**Computed maximum atomic spin moment and density of states near the Fermi level of selected point defects in crystals that contain niobium**

Here we collect calculated maximum atomic spin moment and density of states near the Fermi level for 6 point defects in crystals that contain niobium. The calculations used LDA and were run in VASP 6.6.1. The crystal structures had been relaxed with PBE+D3(BJ) before these calculations.

\begin{tabular}{lrrrr}
\hline
crystal & crystal structure & defect & max. spin moment of an atom (μB) & DOS within 0.4 eV of the Fermi level (states/eV per atom) \\
\hline
NbVSe4 & P-6m2 & Nb vacancy, cell of 23 atoms & 0.55 & 0.630 \\
NbVW2S8 & Pmm2 & V-on-W antisite (site 2 of 2), cell of 24 atoms & 0.00 & 0.508 \\
NbVSnS6 & Cm & S vacancy (next to 2 Nb and 1 Sn), cell of 26 atoms & 0.36 & 0.504 \\
Nb2W2Se3S5 & P3m1 & 25\% V & 0.55 & 0.452 \\
NbWSe2S2 & P3m1 & Cr-doped, cell of 24 atoms & 0.01 & 0.361 \\
NbWS4 & P-6m2 & Cr-doped, cell of 24 atoms & 0.39 & 0.325 \\
\hline
\end{tabular}

Compare the V-on-W antisite in NbVW2S8 and the S vacancy in NbVSnS6. Their densities of states near the Fermi level are almost equal, 0.508 states/eV per atom and 0.504 states/eV per atom, while the maximum atomic spin moment is 0.00 μB for the V-on-W antisite in NbVW2S8 and 0.36 μB for the S vacancy in NbVSnS6. Sorting the table by density of states near the Fermi level does not bring the maximum atomic spin moment into any recognizable order.